We calculated the mean nearest-neighbour distance and formation energy of 12 crystals that contain molybdenum with PBE+D3(BJ), using VASP 6.6.1. The results are summarized in the table. The mean atomic mass comes from the formula of each crystal rather than from the calculations.

```
crystal       structure  mean nearest-neighbour distance (Å)  mean atomic mass (u)  formation energy (eV/atom)
TiMoTe4          Pmn2_1                               2.7307                 109.0                     -0.3990
Ta2Mo2Te3Se5       P3m1                               2.6306                 111.0                     -0.5341
TiMoTe3S           P3m1                               2.6267                  93.1                     -0.6138
Nb2Mo2TeSe7        P3m1                               2.5774                  88.2                     -0.7003
Mo2TeSe3           Imm2                               2.5595                  92.7                     -0.5637
MoSnSe2S2          P3m1                               2.5535                  72.8                     -0.3949
Mo3SnSe2S6         P3m1                               2.4697                  63.1                     -0.6608
Ta2WMoS8           Pmm2                               2.4326                  74.8                     -1.0575
NbW2MoS8           Imm2                               2.4116                  67.8                     -1.0108
ReW2MoSeS7           Pm                               2.4066                  79.4                     -0.7830
W3MoS8            P-6m2                               2.4052                  75.3                     -0.9622
V2WMoO10            P-4                               1.7359                  38.7                     -2.1646
```

In most cases, a crystal whose formation energy is higher also has a larger mean nearest-neighbour distance. One exception is MoSnSe2S2. Its formation energy of -0.3949 eV/atom is higher than the -0.6138 eV/atom of TiMoTe3S, but its mean nearest-neighbour distance, 2.5535 Å, is smaller than that of TiMoTe3S, 2.6267 Å.